# Table: substitution energy, distance to the site's neighbours and change in volume per atom for nitrogen-doped crystals that contain oxygen

Each row of the table is one of 7 nitrogen-doped crystals that contain oxygen. The substitution energy, distance to the site's neighbours and change in volume per atom are given for each. The calculations used PBE and were run in VASP 6.6.1.

```
crystal    crystal structure                     defect  substitution energy (eV)  mean distance to neighbours (Å)  change in volume (%)
RhO2                P4_2/mnm  N-doped, cell of 24 atoms                      2.31                           1.9066                 0.114
Cd2SnO4                 Imma  N-doped, cell of 28 atoms                      4.50                           2.2003                 0.268
MgZn3O4                 P3m1  N-doped, cell of 32 atoms                      4.83                           1.9866                 0.117
Mg2Zn3O5                 R3m  N-doped, cell of 30 atoms                      4.84                           1.9837                 0.132
ScTa2AlO8               Imm2  N-doped, cell of 36 atoms                      5.22                           2.0620                 0.533
ZrHfO4                 P-4m2  N-doped, cell of 24 atoms                      5.50                           2.0899                 0.728
Zr3HfO8                I-42m  N-doped, cell of 24 atoms                      5.52                           2.0810                 0.625
```

In this set, N-doped Cd2SnO4 has the largest distance to the site's neighbours: 2.2003 Å. N-doped RhO2 lies at the other end, with 1.9066 Å. Now compare distance to the site's neighbours and change in volume per atom. Crystals with a larger distance to the site's neighbours mostly have a larger change in volume per atom as well. This is a tendency, not a strict rule. Not every pair follows the trend. For N-doped Cd2SnO4 the distance to the site's neighbours is 2.2003 Å and the change in volume per atom is 0.268 %. For N-doped Zr3HfO8 they are 2.0810 Å and 0.625 %. So N-doped Cd2SnO4 has the larger distance to the site's neighbours, but its change in volume per atom is smaller.

The defect energies refer to exchange of atoms with the pure elements. The defects themselves are neutral.